Data: birefringence and lattice parameter a of crystals of space group I-4

6 crystals of space group I-4, birefringence and lattice parameter a. All values calculated with LDA in the unnamed code.

```
crystal    birefringence, extraordinary less ordinary index  a (Å)
ZrSi5N8                                                0.02  6.645
HfSi5N8                                                0.03  6.627
TiSi5N8                                                0.05  6.521
Al2GaInN4                                             −0.02  4.524
YScV2O8                                               −0.13  4.878
Si5GeN8                                                0.00  6.455
```

In most cases, the larger the lattice parameter a, the higher the birefringence. Against the tendency: lattice parameter a 6.645 Å for ZrSi5N8 and 6.521 Å for TiSi5N8, birefringence 0.02 and 0.05. The birefringence of ZrSi5N8 is thus lower despite its larger lattice parameter a.